# Band gap and electron affinity of films that contain phosphorus

Below are 8 films that contain phosphorus with their band gap and electron affinity, all computed at the r2SCAN level using the unnamed plane-wave code. The structures had been relaxed beforehand with PBEsol.

| crystal | crystal structure | film | band gap (eV) | electron affinity (eV) |
|---|---|---|---|---|
| ZnBeGeSnP4(100) | I-4 | 13.5 Å | 0.2 | 4.9 |
| AlGa4InAs2P4(010) | Cm | 11.9 Å | 1.1 | 4.4 |
| Al2GaInP4(11-20) | R3m | 7.9 Å | 1.7 | 4.1 |
| In2TlP3(11-20) | P3m1 | 8.4 Å | 1.2 | 4.1 |
| Ga3InSb2AsP(010) | Cm | 8.4 Å | 1.1 | 3.9 |
| Al5As2P3(100) | Imm2 | 3.9 Å | 2.5 | 3.7 |
| Ga4SbAsP2(11-20) | R3m | 4.0 Å | 1.9 | 3.6 |
| Li3PS4(100) | I-42m | 5.5 Å | 3.1 | 2.8 |

Of all entries, ZnBeGeSnP4(100) has the largest electron affinity, at 4.9 eV, and Li3PS4(100) the smallest, at 2.8 eV. Crystals with a larger band gap tend to have a smaller electron affinity. Despite a band gap of 1.7 eV, larger than the 1.1 eV of Ga3InSb2AsP(010), Al2GaInP4(11-20) has an electron affinity of 4.1 eV, which is larger than the 3.9 eV of Ga3InSb2AsP(010).